**A table of distance to the site's neighbours and change in volume per atom for aluminium-doped crystals**

For 14 aluminium-doped crystals, the distance to the site's neighbours and change in volume per atom were calculated with PET-OMat-S in UPET 0.3.1, and the results are collected below.

| crystal | crystal structure | defect | mean distance to neighbours (Å) | change in volume (%) |
|---|---|---|---|---|
| Ga2InN3 | Cm | Al-doped, cell of 24 atoms | 1.9408 | −3.397 |
| InPt5P | P4/mmm | Al-doped, cell of 28 atoms | 2.8135 | −1.261 |
| ZrHfTi2O8 | Cm | Al-doped, cell of 36 atoms | 1.9514 | −0.780 |
| Zn3CdO4 | Pm | Al-doped, cell of 32 atoms | 1.8188 | −0.564 |
| MoSiC2 | P-4m2 | Al-doped, cell of 32 atoms | 2.0529 | −0.354 |
| MgZnCdO3 | P3m1 | Al-doped, cell of 24 atoms | 2.0015 | −0.327 |
| MgZn2Hg2Te5 | I-4m2 | Al-doped, cell of 50 atoms | 2.6799 | −0.241 |
| NiSi3P4 | I-42m | Al-doped, cell of 32 atoms | 2.3565 | 0.826 |
| Zr2Si | I4/mcm | Al-doped, cell of 24 atoms | 2.8333 | 0.884 |
| SrSi2 | P4_332 | Al-doped, cell of 24 atoms | 2.4641 | 1.017 |
| Si3GeO8 | Immm | Al-doped, cell of 36 atoms | 1.8890 | 1.293 |
| ScNi2 | cubic Laves | Al-doped, cell of 24 atoms | 2.4346 | 1.552 |
| Si3N4 | P6_3/m | Al-doped, cell of 28 atoms | 1.8420 | 1.715 |
| C | diamond | Al-doped, cell of 54 atoms | 1.7998 | 3.082 |

The distance to the site's neighbours ranges from 1.7998 Å for Al-doped C up to 2.8333 Å for Al-doped Zr2Si. The distance to the site's neighbours does not follow the change in volume per atom in any clear way here. Averaged over the 4 crystals that contain oxygen, the distance to the site's neighbours comes to 1.9152 Å. For the remaining crystals the mean is 2.3217 Å.